Volume per atom and effective electron mass of crystals of space group C2/c

For 10 crystals of space group C2/c, this entry gives volume per atom and effective electron mass as obtained from rVV10 calculations in the unnamed plane-wave code.

\begin{tabular}{lrr}
\hline
crystal & volume per atom (Å³) & electron mass (mₑ) \\
\hline
PbF4 & 13.060 & 0.4 \\
SnF4 & 11.985 & 0.5 \\
HgH3CSO3 & 12.665 & 0.6 \\
SiF4 & 13.903 & 0.6 \\
CF4 & 12.562 & 0.7 \\
GeF4 & 14.275 & 0.7 \\
PtSe2O5 & 14.891 & 1.6 \\
H4C4NO & 9.037 & 2.2 \\
ZnMoO4 & 12.316 & 3.5 \\
FeC5O5 & 15.151 & 4.6 \\
\hline
\end{tabular}

Of the crystals listed, FeC5O5 has the largest volume per atom, 15.151 Å³, and H4C4NO the smallest, 9.037 Å³. Sorting the table by effective electron mass does not bring the volumes per atom into any clear order. Replacing one element by the next in its group gives no steady trend in volume per atom: CF4 12.562 Å³, SiF4 13.903 Å³, GeF4 14.275 Å³, SnF4 11.985 Å³, PbF4 13.060 Å³.